# Elastic constant C33, mean nearest-neighbour distance and elastic constant C13 for crystals of two elements: calculated values

We computed elastic constant C33, mean nearest-neighbour distance and elastic constant C13 with optB88-vdW in SIESTA for 6 crystals of two elements, and the table gives the results.

```
crystal  structure  C33 (GPa)  mean nearest-neighbour distance (Å)  C13 (GPa)
GaP       P6_3/mmc         22                                 2.28          5
PtS2     CdI2 type         27                                 2.43         28
SnS2     CdI2 type         33                                 2.64         20
HgCl2         R-3m         28                                 2.73         15
IrPb        P6/mmm        204                                 2.87         73
CdTe      wurtzite         65                                 2.87         27
```

On the whole, the mean nearest-neighbour distance follows the elastic constant C33: a crystal with a higher elastic constant C33 usually has a larger mean nearest-neighbour distance. The tendency does not hold for SnS2 and HgCl2. The elastic constant C33 is 33 GPa for SnS2 and 28 GPa for HgCl2, while the mean nearest-neighbour distance is 2.64 Å and 2.73 Å respectively, so the mean nearest-neighbour distance of SnS2 is smaller.